The table below lists the band gaps of 6 crystals that contain antimony, as calculated with PBE in ABINIT 10.8.3. The geometries were not relaxed with the method used here but beforehand with rev-vdW-DF2. The mean atomic mass is not a result of the calculations. It follows directly from the chemical formula.

```
crystal	structure	band gap (eV)	mean atomic mass (u)
LaGe2SbTe5	P3m1	0.6	116
YGe2SbTe5	P3m1	0.5	110
ScGe2SbTe5	P3m1	0.4	106
Ge2Sb2Te5	P-3m1	0.3	114
Sb4NCl	P3m1	0.0	89
Sb4BrN	P3m1	0.0	97
```

There is a tendency for mean atomic mass and band gap to go together: a higher mean atomic mass generally comes with a larger band gap. Compare Ge2Sb2Te5 with YGe2SbTe5. The mean atomic mass of Ge2Sb2Te5 is 114 u, that of YGe2SbTe5 110 u, and yet the band gap of Ge2Sb2Te5 (0.3 eV) is smaller than that of YGe2SbTe5 (0.5 eV). Along ScGe2SbTe5 0.4 eV, YGe2SbTe5 0.5 eV, LaGe2SbTe5 0.6 eV, where one element moves down its group while the rest stay the same, the band gap increases step by step.